Calculations with RPBE, performed in SIESTA 5.4.2, provide the mean nearest-neighbour distance and density of states near the Fermi level of the 14 films with (001) faces shown below.

```
crystal        crystal structure                     film  mean nearest-neighbour distance (Å)  DOS within 0.2 eV of the Fermi level (states/eV per atom)
AlGa3Au4(001)                  –  13 Å, Al at the surface                               2.6578                                                      0.338
ZrC(001)                       –   9 Å, Zr at the surface                               2.3137                                                      0.163
ZrTiC2(001)                    –   9 Å, Ti at the surface                               2.1934                                                      0.156
ZrHfC2(001)                    –   9 Å, Hf at the surface                               2.3020                                                      0.162
ZnGa3Au4(001)                  –  13 Å, Zn at the surface                               2.6531                                                      0.342
NiSi(001)                   Pmmn                   18.7 Å                               2.3786                                                      0.391
VO2(001)                P4_2/mnm                    5.7 Å                               1.7854                                                      0.525
TiNiSi2(001)                Pmmn                   14.5 Å                               2.4012                                                      0.619
Ga3Au4Sn(001)                  –  13 Å, Sn at the surface                               2.7045                                                      0.485
Ti7C2N5(001)                C2/m                   13.2 Å                               2.0563                                                      0.355
ZrNbC2(001)                    –   9 Å, Nb at the surface                               2.2021                                                      0.210
ZrN(001)               rock salt                    6.9 Å                               2.2469                                                      0.314
Ti2N(001)                 rutile                    4.6 Å                               1.9807                                                      1.084
GaAu(001)                      –  13 Å, Ga at the surface                               2.6808                                                      0.358
```

Within this set, the mean nearest-neighbour distance does not follow the density of states near the Fermi level in any recognizable way. The mean nearest-neighbour distance of Ti7C2N5(001) is 2.0563 Å, that of GaAu(001) is 2.6808 Å, even though their density of states near the Fermi level is nearly identical (0.355 states/eV per atom and 0.358 states/eV per atom). At 1.084 states/eV per atom, Ti2N(001) has the highest density of states near the Fermi level in the table, and ZrTiC2(001), at 0.156 states/eV per atom, has the lowest. A mean density of states near the Fermi level of 0.201 states/eV per atom is found for the 5 crystals that contain zirconium, against 0.500 states/eV per atom for all others in the table.